### Crystals with the cubic Laves structure and their calculated lattice parameter a and formation energy

Below, lattice parameter a and formation energy for 9 crystals with the cubic Laves structure. All of it was calculated in UPET at the PET-OMat-S level.

```json
[
  {"crystal": "HfCd2", "a (Å)": 7.9925, "formation energy (eV/atom)": 0.123},
  {"crystal": "BaRh2", "a (Å)": 7.9539, "formation energy (eV/atom)": -0.051},
  {"crystal": "TaBe2", "a (Å)": 6.5187, "formation energy (eV/atom)": -0.218},
  {"crystal": "ZrMn2", "a (Å)": 7.0259, "formation energy (eV/atom)": -0.240},
  {"crystal": "TiCo2", "a (Å)": 6.6467, "formation energy (eV/atom)": -0.311},
  {"crystal": "GdZn2", "a (Å)": 7.7807, "formation energy (eV/atom)": -0.369},
  {"crystal": "CaIn2", "a (Å)": 8.7679, "formation energy (eV/atom)": -0.378},
  {"crystal": "SrPd2", "a (Å)": 7.9359, "formation energy (eV/atom)": -0.638},
  {"crystal": "LaPt2", "a (Å)": 7.8606, "formation energy (eV/atom)": -1.081}
]
```

There is no clear pattern between formation energy and lattice parameter a across these crystals. CaIn2 has the largest lattice parameter a in the table, 8.7679 Å, while TaBe2 has the smallest, 6.5187 Å.